Calculations with r2SCAN+D3(BJ)-ATM in the unnamed plane-wave code gave the volumes per atom of 11 crystals of space group P3m1. The table shows the results. The column for mean atomic mass does not come from the calculations. It is taken from the formula.

| crystal | volume per atom (Å³) | mean atomic mass (u) |
|---|---|---|
| SiC | 10.26 | 20.0 |
| MgZnO2 | 11.72 | 30.4 |
| AlCuO2 | 10.86 | 30.6 |
| NbSiC2 | 12.21 | 36.3 |
| ZrZnN2 | 12.19 | 46.2 |
| B3Sb2As | 16.44 | 58.5 |
| ReMo3Se3S5 | 19.14 | 72.6 |
| VW3Se2S6 | 18.69 | 79.4 |
| In6As5P | 27.70 | 91.2 |
| SiSn7 | 32.87 | 107.4 |
| Hg4TeSe3 | 30.64 | 145.9 |

There is a trend between the volume per atom and the mean atomic mass. Crystals with a larger volume per atom mostly show a higher mean atomic mass. MgZnO2 and AlCuO2 break the pattern. The volume per atom is 11.72 Å³ for MgZnO2 and 10.86 Å³ for AlCuO2. The mean atomic mass is 30.4 u for MgZnO2 and 30.6 u for AlCuO2, so that of MgZnO2 is lower.